**Lattice parameter a and formation energy of crystals of space group Fm-3m**

This table holds calculated values for 6 crystals of space group Fm-3m. It gives their lattice parameter a and formation energy. rVV10 in the unnamed plane-wave code was used.

| crystal | a (Å) | formation energy (eV/atom) |
|---|---|---|
| Ca2LiOsO6 | 7.7032 | -2.18 |
| Ca2CuOsO6 | 7.8635 | -1.81 |
| NaCa2OsO6 | 8.0007 | -2.02 |
| Ca2AgOsO6 | 8.2211 | -1.59 |
| KCa2OsO6 | 8.4497 | -1.79 |
| TiSnPb2S6 | 9.8315 | -0.54 |

The lattice parameter a ranges from 7.7032 Å for Ca2LiOsO6 to 9.8315 Å for TiSnPb2S6. Crystals with a higher formation energy mostly have a larger lattice parameter a. The tendency does not hold for Ca2CuOsO6 and NaCa2OsO6. The formation energy of Ca2CuOsO6 is higher (-1.81 eV/atom, against -2.02 eV/atom for NaCa2OsO6). Its lattice parameter a is smaller (7.8635 Å, against 8.0007 Å).